Below are the calculated formation energy and volume per atom of 21 crystals of space group R3m. All values come from PBE calculations in VASP. Whether every crystal listed here can be synthesized is not established by these calculations. Some are known only as hypothetical structures.

| crystal | formation energy (eV/atom) | volume per atom (Å³) |
|---|---|---|
| CrInFeO4 | −1.44 | 12.24 |
| SmErMn3Co14 | −0.06 | 13.13 |
| AlNiRhIr | −0.23 | 13.55 |
| LiFe6Ge3Sn | −0.09 | 13.73 |
| MgSnO3 | −1.68 | 13.88 |
| Nb3V3Fe2 | −0.04 | 14.25 |
| SrZrO3 | −3.28 | 14.62 |
| DyMn16Ir12 | −0.02 | 14.69 |
| Sc4InN5 | −1.27 | 14.93 |
| SnC | 0.75 | 16.44 |
| Mn2NiAuSb2 | −0.09 | 19.74 |
| Hg2NF | 0.16 | 20.32 |
| Si7Sn | 0.09 | 22.14 |
| Al3Ga2As3P2 | −0.46 | 22.48 |
| Y2Pt2SbP | −1.12 | 22.62 |
| Zn4CdTeS4 | −0.65 | 23.11 |
| Al5SbAs3P | −0.41 | 24.23 |
| Zn5Te4S | −0.49 | 27.61 |
| Al5Sb4P | −0.21 | 28.26 |
| CdHgSeS | −0.39 | 28.39 |
| In5Sb4P | −0.11 | 34.42 |

For these crystals, the volume per atom and the formation energy appear unrelated. In this set, CrInFeO4 has the smallest volume per atom, 12.24 Å³, and In5Sb4P the largest, 34.42 Å³.